**Table of median optical transition energy and reflectance at 589 nm for crystals of three elements**

The table below lists median optical transition energy and reflectance at 589 nm for 20 crystals of three elements. These are calculated values, obtained with r2SCAN+rVV10 using VASP.

\begin{tabular}{lrrr}
\hline
crystal & structure & median optical transition energy (eV) & reflectance at 589 nm (\%) \\
\hline
KCdF3 & cubic perovskite & 14.23 & 3.72 \\
NaCdF3 & cubic perovskite & 12.08 & 3.10 \\
Ga2TeS2 & I4\_1md & 5.61 & 23.20 \\
ScFeO3 & P4mm & 5.91 & 19.81 \\
Mn3MoO6 & R-3 & 0.96 & 10.36 \\
PdGeTe3 & C2/m & 2.35 & 47.75 \\
Sc2Ge2O5 & P-3m1 & 5.18 & 22.32 \\
Mn3WO6 & R-3 & 4.74 & 22.02 \\
GeSnO3 & R-3 & 7.38 & 14.05 \\
BiFeO3 & P4mm & 5.41 & 26.03 \\
CaAg2S2 & P-3m1 & 5.69 & 21.86 \\
CsCdF3 & cubic perovskite & 13.68 & 5.34 \\
RbCdF3 & cubic perovskite & 14.86 & 4.24 \\
Ge3SnO6 & R3 & 7.71 & 13.52 \\
LaFeO3 & P4mm & 5.62 & 21.23 \\
SiC2N4 & Pn-3m & 6.72 & 6.70 \\
PdGeS3 & C2/m & 4.68 & 32.66 \\
SnPb5O8 & P-1 & 5.62 & 18.87 \\
Al2PN & Amm2 & 4.99 & 25.40 \\
B2PN & Amm2 & 3.94 & 30.29 \\
\hline
\end{tabular}

In most cases, a crystal whose reflectance at 589 nm is higher has a median optical transition energy that is lower. An example that does not fit is Ga2TeS2 against Mn3MoO6: 23.20 % against 10.36 % in reflectance at 589 nm, but 5.61 eV against 0.96 eV in median optical transition energy, so the median optical transition energy of Ga2TeS2 is higher.